### Worked example: density and shear modulus of crystals of space group I4/m

In this exercise we work with 11 crystals of space group I4/m, whose density and shear modulus were computed at the MACE-MPA-0 level in MACE.

```
crystal	density (g/cm³)	shear modulus (GPa)
Ag4TeSe5	7.05	17.4
Au4TeSe5	9.85	24.2
Sr5TeSe4	4.50	26.0
Cu4TeSe5	6.79	27.0
Sr2TiMoS6	3.94	27.1
La6In8ICl	6.76	28.6
Sr2TiRuS6	4.12	30.2
NiIr4Si10	8.06	34.2
ZnCd4O5	7.65	46.5
Zr4HfO10	6.87	85.7
Ti5CN4	5.32	196.2
```

Within this table, density and shear modulus show no clear relation. The 3 crystals that contain titanium have a mean shear modulus of 84.5 GPa. The others average 36.2 GPa.